The mean nearest-neighbour distance and surface energy of films with (11-20) faces

We report the calculated mean nearest-neighbour distance and surface energy of 9 films with (11-20) faces. All values come from SevenNet-0 runs in SevenNet 0.13.0.

| crystal | crystal structure | film | mean nearest-neighbour distance (Å) | surface energy (J/m²) |
|---|---|---|---|---|
| YScAlN3(11-20) | P3m1 | 4.8 Å | 2.0646 | 2.1 |
| ZrHf2CN(11-20) | R3m | 6.5 Å | 2.1222 | 2.1 |
| CoRu(11-20) | R-3m | 3.9 Å | 2.2474 | 2.8 |
| TiS(11-20) | WC type | 9.8 Å | 2.4308 | 1.0 |
| CeNiAs(11-20) | P6_3/mmc | 4.0 Å | 2.4437 | 1.1 |
| TiSe(11-20) | NiAs type | 5.0 Å | 2.5231 | 0.7 |
| FePd(11-20) | R-3m | 6.8 Å | 2.5258 | 2.0 |
| NaCrSe2(11-20) | R-3m | 7.4 Å | 2.5648 | 0.5 |
| GeTe(11-20) | R3m | 6.3 Å | 2.7159 | 0.3 |

The highest surface energy belongs to CoRu(11-20) (2.8 J/m²), the lowest to GeTe(11-20) (0.3 J/m²). A larger mean nearest-neighbour distance mostly goes with a lower surface energy. FePd(11-20) departs from this trend: its mean nearest-neighbour distance of 2.5258 Å exceeds the 2.4308 Å of TiS(11-20), yet its surface energy of 2.0 J/m² is higher than the 1.0 J/m² of TiS(11-20). With similar mean nearest-neighbour distances of 2.5231 Å and 2.5258 Å, TiSe(11-20) and FePd(11-20) still differ markedly in surface energy: 0.7 J/m² against 2.0 J/m².